# Debye temperature, Poisson's ratio, shear modulus and density across crystals that contain oxygen

Here are 7 crystals that contain oxygen. We calculated their Debye temperature, Poisson's ratio, shear modulus and density with PBEsol, using Quantum ESPRESSO 7.5.

```
crystal,structure,elastic Debye temperature (K),Poisson's ratio,shear modulus (GPa),density (g/cm³)
Al2O3,R-3,934.30,0.229,130.6,3.8
Si3PbO8,Immm,680.31,0.285,115.8,6.2
SrGe2PbO6,Fm-3m,569.76,0.230,118.8,8.0
LiInO2,I4_1/amd,466.67,0.264,57.3,5.9
HfGeO4,P2/c,407.19,0.360,56.0,7.2
HfTiN2O,I4mm,369.69,0.382,43.5,5.8
CdO,zinc blende,206.73,0.430,15.4,6.6
```

The shear modulus runs from 15.4 GPa for CdO up to 130.6 GPa for Al2O3. The shear modulus and the Poisson's ratio mostly pull in opposite directions. The crystals with the higher shear modulus tend to have the lower Poisson's ratio. The trend isn't perfect. Compare Si3PbO8 with LiInO2. Shear modulus: 115.8 GPa and 57.3 GPa. Poisson's ratio: 0.285 and 0.264. So Si3PbO8 has the higher shear modulus, but its Poisson's ratio is higher.